# Table of Young's modulus, elastic constant C13 and transverse speed of sound for crystals that contain calcium

The following Young's modulus, elastic constant C13 and transverse speed of sound of 13 crystals that contain calcium were calculated with UPET at the PET-OMat-S level. The mean atomic mass needs no calculation of the crystal and is derived from the formula alone.

<table>
<tr><th>crystal</th><th>Young's modulus (GPa)</th><th>C13 (GPa)</th><th>mean atomic mass (u)</th><th>transverse speed of sound (km/s)</th></tr>
<tr><td>Ca2TiNiO6 (P4/mmm)</td><td>214.3</td><td>72.3</td><td>28.3</td><td>4.525</td></tr>
<tr><td>CaMg2P2 (P-3m1)</td><td>97.9</td><td>27.9</td><td>30.1</td><td>4.194</td></tr>
<tr><td>CaMnFeP2 (I-4m2)</td><td>178.5</td><td>34.9</td><td>42.6</td><td>4.034</td></tr>
<tr><td>CaCuO2 (P4/mmm)</td><td>163.0</td><td>34.2</td><td>33.9</td><td>3.683</td></tr>
<tr><td>CaFe2AsP (I4mm)</td><td>147.5</td><td>49.2</td><td>51.5</td><td>3.342</td></tr>
<tr><td>CaTa2O6 (P4_2/mnm)</td><td>201.8</td><td>105.6</td><td>55.3</td><td>3.294</td></tr>
<tr><td>Ca3SeS2 (P-6m2)</td><td>79.6</td><td>26.6</td><td>43.9</td><td>3.277</td></tr>
<tr><td>CaCdFe4O8 (R3m)</td><td>129.2</td><td>94.0</td><td>36.0</td><td>3.158</td></tr>
<tr><td>CaGa2H2 (P-3m1)</td><td>76.8</td><td>20.9</td><td>36.3</td><td>2.739</td></tr>
<tr><td>CaCoNiGe2 (I-4m2)</td><td>99.6</td><td>76.1</td><td>60.6</td><td>2.502</td></tr>
<tr><td>Ca3Ag3Sb2P (P-6)</td><td>74.7</td><td>39.4</td><td>79.8</td><td>2.287</td></tr>
<tr><td>CaMnZn (P4/nmm)</td><td>47.2</td><td>28.5</td><td>53.5</td><td>2.126</td></tr>
<tr><td>CaZnCd2O4 (P3m1)</td><td>56.1</td><td>76.7</td><td>49.3</td><td>1.990</td></tr>
</table>

Crystals with a higher Young's modulus mostly have a higher transverse speed of sound as well, though not without exception. Compare CaTa2O6 with CaMg2P2: the Young's modulus is 201.8 GPa against 97.9 GPa, while the transverse speed of sound is 3.294 km/s against 4.194 km/s, so the transverse speed of sound of CaTa2O6 is lower despite its higher Young's modulus.